Calculated surface energy, mean nearest-neighbour distance and maximum atomic spin moment of films with (001) faces

This table covers 8 films with (001) faces. The columns give surface energy, mean nearest-neighbour distance and maximum atomic spin moment, calculated with PBEsol in the unnamed code.

| crystal | crystal structure | film | surface energy (J/m²) | mean nearest-neighbour distance (Å) | max. spin moment of an atom (μB) |
|---|---|---|---|---|---|
| LaMnSi2(001) | Cmcm | 8.0 Å | 1.6 | 2.5104 | 2.616 |
| Al3Fe4(001) | I4/mmm | 9.8 Å | 1.3 | 2.4589 | 2.047 |
| Co3Ni2Pt(001) | I4_1/amd | 21.0 Å | 2.9 | 2.4644 | 1.964 |
| Co2Cu(001) | P2/m | 18.2 Å | 2.0 | 2.4145 | 1.734 |
| Co4Ru(001) | C2/m | 10.5 Å | 3.1 | 2.4170 | 1.645 |
| Co3B(001) | Pnma | 8.7 Å | 3.1 | 1.9705 | 1.552 |
| Fe2MoB4(001) | Immm | 12.5 Å | 2.8 | 1.9334 | 1.511 |
| FeMoSi2(001) | P2_1 | 9.4 Å | 2.7 | 2.3512 | 1.380 |

A larger maximum atomic spin moment mostly goes with a larger mean nearest-neighbour distance. Compare Al3Fe4(001) and Co3Ni2Pt(001). For Al3Fe4(001), the maximum atomic spin moment is 2.047 μB, for Co3Ni2Pt(001) it is 1.964 μB. So the maximum atomic spin moment of Al3Fe4(001) is larger. But the mean nearest-neighbour distance of Al3Fe4(001), 2.4589 Å, is smaller than that of Co3Ni2Pt(001), 2.4644 Å. The mean nearest-neighbour distance is largest for LaMnSi2(001) (2.5104 Å) and smallest for Fe2MoB4(001) (1.9334 Å).